Computed outward shift of the neighbours, defect formation energy and maximum shift of a host atom of point defects in crystals that contain zinc

The values in this table are outward shift of the neighbours, defect formation energy and maximum shift of a host atom for 8 point defects in crystals that contain zinc, calculated in MACE at the MACE-MPA-0+D3(BJ) level.

```
crystal    crystal structure                                      defect  mean outward shift of neighbours (Å)  defect formation energy (eV)  max. shift of a host atom (Å)
MgZnSeS                 P3m1                Mg vacancy, cell of 35 atoms                                  -0.2                          4.26                          0.306
MgZnHgTe3               P3m1         Te-on-Zn antisite, cell of 24 atoms                                   0.2                          2.07                          0.341
InGaZnO4                 R3m                In vacancy, cell of 27 atoms                                   0.3                          8.25                          0.450
Zn3CdO4                 P3m1   O vacancy (site 3 of 4), cell of 31 atoms                                  -0.2                          4.45                          0.395
Mg2ZnCdO4                 Cm   O vacancy (site 8 of 8), cell of 31 atoms                                  -0.1                          5.32                          0.431
MgZn2O3                   Cm  Mg vacancy (site 2 of 2), cell of 35 atoms                                   0.2                          7.00                          0.206
MgZn2CdO4                R3m         Cd-on-Mg antisite, cell of 32 atoms                                   0.2                          3.48                          0.221
Zn2SnO4               spinel         Zn-on-Sn antisite, cell of 28 atoms                                   0.0                          2.89                          0.065
```

I could not see any consistent connection between the outward shifts of the neighbours and the defect formation energies in this set.